Crystals of space group P4/mmm: calculated Fermi velocity and density of states near the Fermi level

This table gives the Fermi velocity and density of states near the Fermi level for 7 crystals of space group P4/mmm. The values come from calculations with PBEsol, done in FLEUR MaX-R8.1. All structures had first been relaxed with PBE. The mean atomic mass is not a result of the calculations. It follows from the formula.

```
crystal  mean Fermi velocity (×10⁵ m/s)  mean atomic mass (u)  DOS within 0.2 eV of the Fermi level (states/eV per atom)
NaHgCl2                             6.4                  73.6                                                        0.3
TaWC2                               8.2                  97.2                                                        0.4
HfTaSiC                             5.7                  99.9                                                        0.4
AuPt                                4.7                 196.0                                                        0.8
Hf2CuPt                             3.5                 153.9                                                        0.8
FePbO2                              3.2                  73.8                                                        0.5
ZrWN2                               6.0                  75.8                                                        0.5
```

The Fermi velocity of TaWC2 is 8.2 ×10⁵ m/s, the highest in the table. The Fermi velocity of FePbO2 is 3.2 ×10⁵ m/s, the lowest. The Fermi velocity and the density of states near the Fermi level tend to move in opposite directions. Where the Fermi velocity is higher, the density of states near the Fermi level is mostly lower. AuPt does not fit the pattern when set beside FePbO2. Its Fermi velocity is higher (4.7 ×10⁵ m/s against 3.2 ×10⁵ m/s). Its density of states near the Fermi level is higher (0.8 states/eV per atom against 0.5 states/eV per atom).